For 14 crystals that contain hafnium we calculated the densities of states near the Fermi level with PBEsol in GPAW 26.7.0 with local orbitals, and the table collects those values. The mean atomic mass column is just worked out from the formula of each crystal.

```
crystal            DOS within 0.2 eV of the Fermi level (states/eV per atom)  mean atomic mass (u)
HfTiCuBi3 (Pmm2)                                                       0.693                152.81
HfCo3C (Pm-3m)                                                         1.050                 73.46
HfWO4 (Cmmm)                                                           0.712                 71.05
HfTiGe2 (Pmma)                                                         0.477                 92.90
HfVO4 (Cmmm)                                                           0.588                 48.90
SrHfRu4Si4 (C2/m)                                                      0.491                 78.27
ZrHfWC3 (P3m1)                                                         0.250                 81.60
HfSi2SnC2 (P3m1)                                                       0.392                 62.90
Hf3Co3Si2Ge (P-6)                                                      0.673                 93.45
HfC (rock salt)                                                        0.145                 95.25
ZrHfIn2 (P2_1/m)                                                       0.652                124.84
HfCoIrSi2 (Cmme)                                                       0.463                 97.16
SrHfFe4Ge4 (C2/m)                                                      0.646                 78.00
Hf2Si3Ge (C2)                                                          0.301                 85.64
```

Mean atomic mass and density of states near the Fermi level don't seem to be connected in any clear way for these crystals. For the density of states near the Fermi level, the 3 crystals that contain cobalt give a mean of 0.729 states/eV per atom, and all the others a mean of 0.486 states/eV per atom. Among these crystals, HfCo3C has the highest density of states near the Fermi level, 1.050 states/eV per atom, while HfC has the lowest, 0.145 states/eV per atom. So two crystals can match in mean atomic mass and still differ in density of states near the Fermi level: Hf3Co3Si2Ge and HfC have 93.45 u and 95.25 u, but 0.673 states/eV per atom and 0.145 states/eV per atom.